Here we give the lattice parameter c, formation energy and mean nearest-neighbour distance for 6 crystals of the WC type that contain molybdenum. These are calculated values, obtained with PET-OMat-S in UPET.

| crystal | c (Å) | formation energy (eV/atom) | mean nearest-neighbour distance (Å) |
|---|---|---|---|
| MoP | 3.20 | -0.68 | 2.4590 |
| MoN | 2.86 | -0.40 | 2.1873 |
| MoC | 2.82 | -0.21 | 2.1972 |
| RhMo | 4.43 | -0.10 | 2.7351 |
| RuMo | 4.44 | 0.07 | 2.7346 |
| NiMo | 4.26 | 0.15 | 2.6374 |

Where the mean nearest-neighbour distance is larger, the lattice parameter c is usually larger too. Compare MoC and MoN. The mean nearest-neighbour distance of MoC (2.1972 Å) is larger than that of MoN (2.1873 Å), but the lattice parameter c of MoC (2.82 Å) is smaller than that of MoN (2.86 Å).